Results for crystals of space group Pm: density and mean nearest-neighbour distance

We calculated the density and mean nearest-neighbour distance of 14 crystals of space group Pm. The calculations used PBEsol and were run in the unnamed code. The mean atomic mass comes from the formula, not from the calculations.

```
crystal       density (g/cm³)  mean nearest-neighbour distance (Å)  mean atomic mass (u)
Sn2Pb6Se5S3               7.6                                2.937                 123.2
MgHfFe2Re2               12.9                                2.597                 114.5
Zn3CdTe4                  5.8                                2.646                 102.4
Li2YSbTe3Se               5.4                                2.801                  85.8
CoNiPt2Si4                9.7                                2.315                  77.5
Hf2TiTaSi8                7.4                                2.525                  67.5
HfWO5                     7.7                                1.889                  63.2
AlGaSbP                   4.3                                2.462                  62.4
Ti4Ni3IrSi4               7.1                                2.395                  56.0
BaCaRu2O6                 6.5                                2.085                  47.6
V3Mn3Si2                  6.8                                2.424                  46.7
Ti4CoNi3Si4               5.8                                2.369                  44.9
Mg3CoO4                   3.5                                1.960                  24.5
Li4Mg2SiGeO8              3.0                                1.797                  19.1
```

The mean nearest-neighbour distance ranges from 1.797 Å for Li4Mg2SiGeO8 to 2.937 Å for Sn2Pb6Se5S3. The mean nearest-neighbour distance and the mean atomic mass tend to rise together. A larger mean nearest-neighbour distance usually comes with a higher mean atomic mass. V3Mn3Si2 and HfWO5 break the tendency. With 2.424 Å, V3Mn3Si2 has a larger mean nearest-neighbour distance than HfWO5, which has 1.889 Å. Yet the mean atomic mass of V3Mn3Si2, 46.7 u, is lower than that of HfWO5, 63.2 u. Likewise, AlGaSbP and CoNiPt2Si4 run against the tendency. For AlGaSbP, the mean nearest-neighbour distance is 2.462 Å and the mean atomic mass is 62.4 u. For CoNiPt2Si4, the values are 2.315 Å and 77.5 u. So AlGaSbP has the larger mean nearest-neighbour distance but the lower mean atomic mass.